## A table of band gaps for crystals of space group P2_1/c

The table below collects the band gaps for 10 crystals of space group P2_1/c, computed with HSE06@PBE in GPAW 26.7.0. Before any of these calculations, the crystal structures had been relaxed with PBE, which is another method. Keep in mind that the mean atomic mass is not an output of the calculations, because the formula fixes it.

| crystal | band gap (eV) | mean atomic mass (u) |
|---|---|---|
| Cs2Se | 2.67 | 114.9 |
| SnPTe3 | 0.97 | 106.5 |
| Hg3Cl2O2 | 1.26 | 100.7 |
| MgBeSe4 | 2.12 | 58.2 |
| LiLa2RuO6 | 2.22 | 48.2 |
| ZnP2 | 1.46 | 42.4 |
| Ca3WO6 | 4.98 | 40.0 |
| MgSbF5 | 5.54 | 34.4 |
| NbAlO4 | 3.56 | 30.6 |
| CaBHO3 | 6.67 | 16.6 |

If we look down the band gap column, CaBHO3 has the largest band gap, 6.67 eV, while SnPTe3 has the smallest band gap, 0.97 eV. Most of the time, the crystal with the larger band gap is the one with the lower mean atomic mass. One exception is Cs2Se against ZnP2: Cs2Se has the larger band gap (2.67 eV against 1.46 eV), yet its mean atomic mass is higher, 114.9 u against 42.4 u.